Calculated values of minimum direct gap and effective electron mass are tabulated for 9 crystals of space group Pnma that contain oxygen. The method is GLLB-SC and the program GPAW 26.7.0. The crystal structures had previously been relaxed with r2SCAN.

| crystal | minimum direct gap (eV) | electron mass (mₑ) |
|---|---|---|
| CdSnO3 | 2.634 | 0.22 |
| ZnSnO3 | 3.147 | 0.23 |
| MgSnO3 | 4.705 | 0.36 |
| SrSnO3 | 4.054 | 0.36 |
| K2ZrO3 | 7.582 | 0.59 |
| LiTaO3 | 5.205 | 1.33 |
| KTaO3 | 4.295 | 1.37 |
| NaTaO3 | 4.647 | 1.73 |
| KClO3 | 8.738 | 3.23 |

Of all the entries, KClO3 has the largest effective electron mass, at 3.23 mₑ. The smallest is that of CdSnO3, at 0.22 mₑ. Where the effective electron mass is larger, the minimum direct gap is mostly larger too.

Compare NaTaO3 with K2ZrO3: the effective electron mass is 1.73 mₑ and 0.59 mₑ respectively, so NaTaO3 has the larger effective electron mass, yet its minimum direct gap is smaller (4.647 eV against 7.582 eV). Splitting the table, the 4 crystals that contain tin average 0.29 mₑ in effective electron mass, while the others average 1.65 mₑ.